For 11 point defects in crystals that contain gold, the distance to the site's neighbours and density of states near the Fermi level were obtained from PBEsol calculations carried out with Quantum ESPRESSO, and the results are collected in the following table.

```
crystal,crystal structure,defect,mean distance to neighbours (Å),DOS within 0.4 eV of the Fermi level (states/eV per atom)
AuSbTe2,R3m,"Pb-doped, cell of 28 atoms",3.0819,0.54
Mn2Co3Au3,P-4m2,8.33% Ni,2.6176,0.78
ZnAu5Pt6,P-6m2,6.67% Ag,2.8238,0.53
LaAuSn,P6_3mc,"25% Li, +1.2% biaxial strain in the (0001) plane",3.0661,0.23
ZnAuP3,C2/m,25% Al,2.6301,0.27
CuAu,P4/mmm,6.25% Ag,2.7735,0.29
Ti2AuPd,Pmm2,12.5% Ga,2.7809,1.10
AgAuPt2,P2/m,25% Ga,2.7817,0.48
ScAuSi,P-6m2,12.5% Ti,2.9905,0.37
Ti3Au,Pm-3n,16.7% Hf,2.9746,1.07
TiAu2,I4/mmm,"20% Zr, −0.8% biaxial strain in the (001) plane",2.8379,0.61
```

In these data the distance to the site's neighbours shows no consistent dependence on the density of states near the Fermi level. The extremes of the distance to the site's neighbours in this set are Pb-doped AuSbTe2, at 3.0819 Å, and Mn2Co3Au3 with 8.33% Ni, at 2.6176 Å, the former being the largest and the latter the smallest.